Band gap, density, effective hole mass and volume per atom, crystals of space group P-4m2

For 8 crystals of space group P-4m2, band gap, density, effective hole mass and volume per atom as calculated with r2SCAN using VASP.

```
crystal      band gap (eV)  density (g/cm³)  hole mass (mₑ)  volume per atom (Å³)
YGaP2                  0.5              3.6            0.70                25.551
YGaAs2                 0.3              4.5            0.64                28.212
LiIn3Sb2Te2            0.6              5.2            0.17                34.232
CdZnS2                 1.9              4.5            0.38                22.386
KMgScN2                1.9              2.4            1.70                19.157
KIn3P2Te2              0.6              4.3            0.92                33.642
Be4Te3Se               2.3              4.9            0.32                21.287
LuYNi2Sb2              0.3              8.4            0.21                20.692
```

The largest effective hole mass belongs to KMgScN2 at 1.70 mₑ, the smallest effective hole mass to LiIn3Sb2Te2 at 0.17 mₑ. Mostly, a crystal with a larger effective hole mass has a lower density. An exception is KIn3P2Te2: its effective hole mass is larger than that of YGaP2 (0.92 mₑ against 0.70 mₑ), yet its density is higher (4.3 g/cm³ against 3.6 g/cm³).